Computed Young's modulus and elastic constant C11 across crystals that contain rhodium

Using UPET with PET-OMat-S, we obtained the Young's modulus and elastic constant C11 of 7 crystals that contain rhodium, listed below. We list the mean atomic mass for reference. It follows from the formula.

```
crystal,Young's modulus (GPa),C11 (GPa),mean atomic mass (u)
MnRh2Sn (Heusler),94.9,172,95
Rh4PbAs (R-3m),76.1,173,116
MnRh2Si (Heusler),76.6,207,72
Cu6RhIr (P-6m2),131.8,240,85
Al4Pt3Rh (R3),196.6,285,100
Al2FeRh (Heusler),260.9,314,53
NiPt2Rh (P3m1),145.5,354,138
```

The elastic constant C11 and the Young's modulus broadly rise together: where the elastic constant C11 is higher, the Young's modulus is mostly higher. For Rh4PbAs and MnRh2Sn the pattern is reversed: Rh4PbAs leads in elastic constant C11 (173 GPa against 172 GPa), yet its Young's modulus is lower (76.1 GPa against 94.9 GPa).